**Point defects in crystals that contain rhodium and their outward shift of the neighbours, maximum shift of a host atom, defect formation energy and density of states near the Fermi level**

Below, 20 point defects in crystals that contain rhodium are compared by their outward shift of the neighbours, maximum shift of a host atom, defect formation energy and density of states near the Fermi level. Every entry is a calculated result, obtained with PBEsol in VASP.

```
crystal     crystal structure                                                                        defect  mean outward shift of neighbours (Å)  max. shift of a host atom (Å)  defect formation energy (eV)  DOS within 0.4 eV of the Fermi level (states/eV per atom)
CaRh2B2                  Fddd                                                  Ca vacancy, cell of 29 atoms                                 0.006                          0.068                           3.6                                                        0.2
PtRh5B6                   R32                                    Rh vacancy (site 2 of 2), cell of 23 atoms                                 0.038                          0.090                           3.0                                                        0.3
Al3Rh              Cu3Au type                                           Al-on-Rh antisite, cell of 32 atoms                                 0.021                          0.026                           2.9                                                        0.3
LaRhSi3                  I4mm                                                  La vacancy, cell of 24 atoms                                -0.043                          0.095                           4.7                                                        0.3
Li4ZnRh2Pb                R3m                                    Li vacancy (site 4 of 4), cell of 31 atoms                                -0.063                          0.280                           1.3                                                        0.4
LiAl2Rh                I4/mmm           Rh vacancy, +2% biaxial strain in the (001) plane, cell of 31 atoms                                 0.046                          0.061                           3.2                                                        0.4
Cd2Rh                  P4/mmm  Cd-on-Rh antisite, −0.8% biaxial strain in the (001) plane, cell of 24 atoms                                 0.051                          0.072                           0.4                                                        0.4
Al2CoRh                P4/mmm                                           Rh-on-Co antisite, cell of 32 atoms                                 0.042                          0.042                          -0.8                                                        0.4
NiRhAs                 P4/nmm                                           As-on-Rh antisite, cell of 24 atoms                                 0.037                          0.154                           3.0                                                        0.4
Al4CoNiRh2             P4/mmm                                           Al-on-Co antisite, cell of 32 atoms                                 0.111                          0.112                           1.5                                                        0.5
Rh3Pb2Se2                R-3m                             Rh-on-Pb antisite (6-fold site), cell of 28 atoms                                 0.179                          0.340                           2.3                                                        0.5
Al3NiRh2                P-3m1                                           Ni-on-Rh antisite, cell of 36 atoms                                -0.046                          0.070                           0.7                                                        0.5
Rh2P             antifluorite                                            Rh-on-P antisite, cell of 24 atoms                                 0.104                          0.104                           2.9                                                        0.5
CuRh2Se4               spinel                                           Cu-on-Rh antisite, cell of 28 atoms                                 0.018                          0.092                           1.3                                                        0.5
Cu6PtRh                 P-6m2                             Pt-on-Cu antisite (site 1 of 2), cell of 24 atoms                                 0.030                          0.072                           0.0                                                        0.7
TiRh3              Cu3Au type                                           Rh-on-Ti antisite, cell of 32 atoms                                -0.019                          0.019                           3.5                                                        0.9
CaRh2             cubic Laves                                                  Rh vacancy, cell of 23 atoms                                 0.040                          0.075                           0.9                                                        1.0
RhRu                     R-3m                                           Rh-on-Ru antisite, cell of 32 atoms                                 0.007                          0.009                           0.0                                                        1.1
Rh                        fcc                                                  Rh vacancy, cell of 26 atoms                                -0.028                          0.028                           2.4                                                        1.4
PtRh                     R-3m                                                  Pt vacancy, cell of 31 atoms                                -0.054                          0.083                           1.5                                                        1.5
```

In this table, the maximum shift of a host atom and the outward shift of the neighbours show no clear relation. The maximum shift of a host atom ranges from 0.009 Å for the Rh-on-Ru antisite in RhRu to 0.340 Å for the Rh-on-Pb antisite in Rh3Pb2Se2.

Only neutral defects are considered. The energies assume that atoms are exchanged with the pure elements.